Calculated elastic constant C44, maximum zone-centre phonon frequency without LO shift and formation energy for crystals of space group P-3m1 that contain nitrogen

The table lists elastic constant C44, maximum zone-centre phonon frequency without LO shift and formation energy for 13 crystals of space group P-3m1 that contain nitrogen. All values were calculated at the PBEsol level with the unnamed plane-wave code.

| crystal | C44 (GPa) | max. phonon at Γ, no LO shift (cm⁻¹) | formation energy (eV/atom) |
|---|---|---|---|
| Hf2NbCN2 | 223 | 647 | −1.38 |
| Nb2N3 | 144 | 1099 | −0.96 |
| ZrVN2 | 177 | 575 | −1.23 |
| YSc2N3 | 148 | 614 | −1.95 |
| ZrWN2 | 240 | 556 | −0.95 |
| ZrSi2N3 | 173 | 697 | −0.74 |
| VMo3N4 | 246 | 624 | −0.77 |
| TaMo2C2N | 138 | 695 | −0.30 |
| WMoN2 | 301 | 631 | −0.50 |
| TiMo3N4 | 232 | 620 | −0.89 |
| Y2InN3 | 81 | 561 | −1.18 |
| Sc5GaN6 | 122 | 658 | −1.74 |
| LaIn2N3 | 62 | 522 | −0.32 |

The elastic constant C44 does not follow the formation energy in any obvious way. The elastic constant C44 ranges from 62 GPa for LaIn2N3 to 301 GPa for WMoN2. Nb2N3 and ZrWN2 have nearly the same formation energy, −0.96 eV/atom and −0.95 eV/atom. Their elastic constant C44 differs clearly: 144 GPa against 240 GPa.